Here we have 13 crystals that contain cadmium. Their density, band gap and effective electron mass were computed with r2SCAN, using VASP 6.6.1. Unlike the other columns, the mean atomic mass needs no calculation, since the formula fixes it.

| crystal | structure | density (g/cm³) | band gap (eV) | electron mass (mₑ) | mean atomic mass (u) |
|---|---|---|---|---|---|
| ZnCdHg2Te4 | I-42m | 6.739 | 0.369 | 0.03 | 136.2 |
| Cd2HgTeSeS | C2 | 6.158 | 0.409 | 0.05 | 110.7 |
| CdHg2S3 | Cmc2_1 | 6.506 | 0.413 | 0.05 | 101.6 |
| CdSe | wurtzite | 5.492 | 1.088 | 0.10 | 95.7 |
| CdHgS2 | Pca2_1 | 6.063 | 0.675 | 0.08 | 94.3 |
| Zn4CdSe4S | Imm2 | 5.168 | 1.753 | 0.13 | 72.2 |
| InCd2CuS4 | I-42m | 4.740 | 0.613 | 0.11 | 66.4 |
| ZnAl4CdSe8 | C2 | 4.339 | 2.728 | 0.21 | 65.5 |
| MgZn3Cd4O8 | Pm | 5.921 | 0.686 | 0.15 | 49.9 |
| Mg3CdS4 | Cm | 2.796 | 3.214 | 0.26 | 39.2 |
| RbCdHCO3 | P-6m2 | 4.265 | 1.581 | 0.36 | 37.0 |
| K3Mg2CdF9 | P-3m1 | 3.595 | 6.286 | 0.63 | 30.0 |
| Be3CdO4 | I-42m | 4.801 | 3.609 | 0.39 | 25.4 |

The largest effective electron mass in the table belongs to K3Mg2CdF9 (0.63 mₑ), the smallest to ZnCdHg2Te4 (0.03 mₑ). If you compare crystals two at a time, the one with the higher mean atomic mass mostly has the smaller effective electron mass. The tendency does not hold for CdSe and CdHgS2. The mean atomic mass is 95.7 u for CdSe and 94.3 u for CdHgS2, while the effective electron mass is 0.10 mₑ and 0.08 mₑ respectively, so the effective electron mass of CdSe is larger. Averaged over the 4 crystals that contain mercury, the effective electron mass is 0.05 mₑ, compared with 0.26 mₑ for the rest.